**Minimum direct gaps calculated for crystals that contain germanium**

This memo collects calculated minimum direct gaps for 9 crystals that contain germanium. The calculations were run with PBEsol in Elk. All calculations used structures that had been relaxed beforehand with r2SCAN. The mean atomic mass in the table is not a result of the calculations. It follows directly from the formula.

```
crystal    structure  mean atomic mass (u)  minimum direct gap (eV)
TiGe     zinc blende                  60.2                    0.196
GeC           P6_3mc                  42.3                    3.102
Si3Ge           Cmcm                  39.2                    0.442
Si7Ge          P-43m                  33.7                    0.292
SiGe3          P-4m2                  61.5                    0.572
HfGeO3           R3m                  59.8                    3.598
Al2GeSe        I-42d                  51.4                    1.304
GeTe             R3m                 100.1                    0.749
SiGe        wurtzite                  50.4                    0.405
```

The largest minimum direct gap in the table belongs to HfGeO3 (3.598 eV), and the smallest belongs to TiGe (0.196 eV). Knowing the minimum direct gap of a crystal in this table says little about its mean atomic mass. The 4 crystals that contain silicon have a mean minimum direct gap of 0.428 eV. For the others, the mean is 1.790 eV.